# Calculated band gaps of crystals of space group P1

This table holds the band gaps for 8 crystals of space group P1. None of it is measured: the numbers were computed with PBE, using GPAW. We did not relax the structures again here. They come from an earlier relaxation with LDA. We list the mean atomic mass for reference only, since it comes from the formula and not from the calculations.

| crystal | band gap (eV) | mean atomic mass (u) |
|---|---|---|
| Al2In10Sb10AsP | 0.000 | 105 |
| Mg3Zn5Te2Se6 | 1.385 | 71 |
| Mg5Zn3Te2Se6 | 1.768 | 65 |
| Mg3ZnTeSe3 | 1.893 | 63 |
| Y2AlGa2InN6 | 2.392 | 45 |
| TaGaO4 | 4.104 | 52 |
| CsZnBAsPO8 | 4.220 | 34 |
| Cs2Zn2B2AsP3O16 | 4.624 | 32 |

Of all the entries, Cs2Zn2B2AsP3O16 has the largest band gap, at 4.624 eV, and Al2In10Sb10AsP has the smallest, at 0.000 eV. Crystals with a larger band gap tend to have a lower mean atomic mass, though this is a tendency and not a strict rule. For TaGaO4 and Y2AlGa2InN6 the rule breaks down. The band gap is 4.104 eV for TaGaO4 and 2.392 eV for Y2AlGa2InN6, while the mean atomic mass is 52 u for TaGaO4 and 45 u for Y2AlGa2InN6, so the mean atomic mass of TaGaO4 is higher.